This memo covers 6 crystals with the half-Heusler structure. Their minimum optical phonon frequency, lattice parameter a, maximum zone-centre phonon frequency without LO shift and band gap come from r2SCAN calculations run in GPAW and are given in the table that follows.

| crystal | min. optical phonon at Γ (cm⁻¹) | a (Å) | max. phonon at Γ, no LO shift (cm⁻¹) | band gap (eV) |
|---|---|---|---|---|
| ZrCoP | 259.4 | 5.6765 | 299.84 | 1.5 |
| ZrCoAs | 220.3 | 5.8054 | 253.16 | 1.4 |
| ScNiSb | 200.0 | 6.0766 | 245.21 | 0.4 |
| ZrCoSb | 205.7 | 6.0634 | 234.64 | 1.2 |
| MgNiBi | 154.2 | 6.1991 | 229.51 | 0.0 |
| LiAgTe | 113.0 | 6.5057 | 201.88 | 0.8 |

The largest band gap in the table belongs to ZrCoP, and the smallest band gap belongs to MgNiBi. Sorting by band gap and by minimum optical phonon frequency gives broadly similar orders, since crystals with a larger band gap tend to have a higher minimum optical phonon frequency. When LiAgTe and ScNiSb are compared, the tendency is reversed: LiAgTe has the larger band gap, 0.8 eV against 0.4 eV, yet its minimum optical phonon frequency is lower, 113.0 cm⁻¹ against 200.0 cm⁻¹. Group the rows into the 3 crystals that contain zirconium and the rest. The first group has a mean band gap of 1.4 eV, the second a mean of 0.4 eV. The series ZrCoP 1.5 eV, ZrCoAs 1.4 eV, ZrCoSb 1.2 eV replaces a single element by the next one down its group, and each replacement lowers the band gap.